**Density of states near the Fermi level, density and mean nearest-neighbour distance for crystals of space group R3m**

For 10 crystals of space group R3m, VASP 6.6.1 calculations at the PBEsol level give the density of states near the Fermi level, density and mean nearest-neighbour distance shown below. The column of mean atomic mass follows directly from each formula.

| crystal | mean atomic mass (u) | DOS within 0.2 eV of the Fermi level (states/eV per atom) | density (g/cm³) | mean nearest-neighbour distance (Å) |
|---|---|---|---|---|
| Nb2W2Mo3 | 120.19 | 0.8 | 12.141 | 2.6879 |
| HfVCN | 63.86 | 0.4 | 10.399 | 2.1361 |
| Zr2Hf3B4N | 77.52 | 0.4 | 9.596 | 2.3566 |
| Cu3Ag3Sn2 | 93.96 | 0.2 | 9.591 | 2.6986 |
| HfTi3WC5 | 56.60 | 0.2 | 9.024 | 2.1717 |
| ZnOsAs2 | 101.36 | 0.8 | 7.916 | 2.3681 |
| W2Si3C5 | 51.20 | 0.3 | 7.559 | 1.9247 |
| ZrTiNb2N4 | 47.62 | 0.4 | 7.518 | 2.1740 |
| CuGeSbSe | 84.23 | 0.1 | 5.831 | 2.4420 |
| CdSnP2 | 73.27 | 0.1 | 4.804 | 2.5005 |

A larger mean nearest-neighbour distance tends to go with a higher mean atomic mass. ZrTiNb2N4 and HfVCN break the pattern. The mean nearest-neighbour distance of ZrTiNb2N4 is larger (2.1740 Å against 2.1361 Å), but its mean atomic mass is lower (47.62 u against 63.86 u). Mean nearest-neighbour distance ranges from 1.9247 Å for W2Si3C5 to 2.6986 Å for Cu3Ag3Sn2.

These calculations do not show whether all of these crystals can be made. Some exist only on paper.